Calculated mean nearest-neighbour distance and density of crystals of space group I4_1/amd

We calculated the mean nearest-neighbour distance and density of 13 crystals of space group I4_1/amd with SevenNet-0+D3(BJ) in SevenNet. The results are collected in the table. Unlike the other columns, the mean atomic mass requires no calculation beyond the formula.

```json
[
  {"crystal": "H2O", "mean nearest-neighbour distance (Å)": 0.9910, "mean atomic mass (u)": 6.00, "density (g/cm³)": 1.607},
  {"crystal": "SiO2", "mean nearest-neighbour distance (Å)": 1.7612, "mean atomic mass (u)": 20.03, "density (g/cm³)": 3.889},
  {"crystal": "ScPO4", "mean nearest-neighbour distance (Å)": 1.6479, "mean atomic mass (u)": 23.32, "density (g/cm³)": 3.672},
  {"crystal": "MgZnO2", "mean nearest-neighbour distance (Å)": 2.1045, "mean atomic mass (u)": 30.42, "density (g/cm³)": 5.250},
  {"crystal": "ScAsO4", "mean nearest-neighbour distance (Å)": 1.7833, "mean atomic mass (u)": 30.65, "density (g/cm³)": 4.331},
  {"crystal": "GeO2", "mean nearest-neighbour distance (Å)": 1.8911, "mean atomic mass (u)": 34.88, "density (g/cm³)": 5.473},
  {"crystal": "ZrO2", "mean nearest-neighbour distance (Å)": 2.0897, "mean atomic mass (u)": 41.07, "density (g/cm³)": 4.634},
  {"crystal": "ScInN2", "mean nearest-neighbour distance (Å)": 2.2482, "mean atomic mass (u)": 46.95, "density (g/cm³)": 6.502},
  {"crystal": "LuVO4", "mean nearest-neighbour distance (Å)": 1.8157, "mean atomic mass (u)": 48.32, "density (g/cm³)": 6.247},
  {"crystal": "SnO2", "mean nearest-neighbour distance (Å)": 2.0749, "mean atomic mass (u)": 50.24, "density (g/cm³)": 5.960},
  {"crystal": "LiLuO2", "mean nearest-neighbour distance (Å)": 2.1848, "mean atomic mass (u)": 53.48, "density (g/cm³)": 7.776},
  {"crystal": "NaLaS2", "mean nearest-neighbour distance (Å)": 2.8653, "mean atomic mass (u)": 56.51, "density (g/cm³)": 3.843},
  {"crystal": "BaCu2O2", "mean nearest-neighbour distance (Å)": 1.9994, "mean atomic mass (u)": 59.28, "density (g/cm³)": 6.005}
]
```

As a tendency, the mean atomic mass is higher for the crystals with a larger mean nearest-neighbour distance. MgZnO2 does not follow this tendency: its mean nearest-neighbour distance is larger than that of LuVO4 (2.1045 Å compared with 1.8157 Å), yet its mean atomic mass is lower (30.42 u compared with 48.32 u).